The change in volume per atom, gap between filled and empty levels, maximum atomic spin moment and distance to the site's neighbours of the 7 point defects in crystals that contain silicon in the following table are calculated values, obtained with PBEsol as implemented in VASP.

<table>
<tr><th>crystal</th><th>crystal structure</th><th>defect</th><th>change in volume (%)</th><th>gap between filled and empty levels (eV)</th><th>max. spin moment of an atom (μB)</th><th>mean distance to neighbours (Å)</th></tr>
<tr><td>SiO2</td><td>P2_1</td><td>Al-doped, cell of 36 atoms</td><td>4.158</td><td>0.00</td><td>0.1</td><td>1.737</td></tr>
<tr><td>SiGeN2O</td><td>Cm</td><td>Ga-doped, cell of 30 atoms</td><td>3.040</td><td>0.00</td><td>0.1</td><td>1.870</td></tr>
<tr><td>Si2GeSnO8</td><td>P1</td><td>Al-doped, cell of 24 atoms</td><td>3.962</td><td>0.04</td><td>0.2</td><td>1.745</td></tr>
<tr><td>MgZnSiO4</td><td>Imma</td><td>Sb-doped, cell of 28 atoms</td><td>4.568</td><td>0.29</td><td>0.3</td><td>2.176</td></tr>
<tr><td>Al2Fe3Si3</td><td>P-1</td><td>Bi-doped, cell of 32 atoms</td><td>4.195</td><td>0.00</td><td>0.4</td><td>2.673</td></tr>
<tr><td>ScInSi2O7</td><td>C2</td><td>4.76% N</td><td>0.613</td><td>0.63</td><td>0.5</td><td>1.680</td></tr>
<tr><td>Hf2SiGeO8</td><td>I-4</td><td>V-doped, cell of 24 atoms</td><td>-2.885</td><td>0.67</td><td>1.0</td><td>2.098</td></tr>
</table>

In general, a larger gap between filled and empty levels goes along with a larger maximum atomic spin moment in this set. Al-doped Si2GeSnO8 and Bi-doped Al2Fe3Si3 go against this: Al-doped Si2GeSnO8 has the larger gap between filled and empty levels of the two (0.04 eV against 0.00 eV), yet its maximum atomic spin moment is smaller (0.2 μB against 0.4 μB).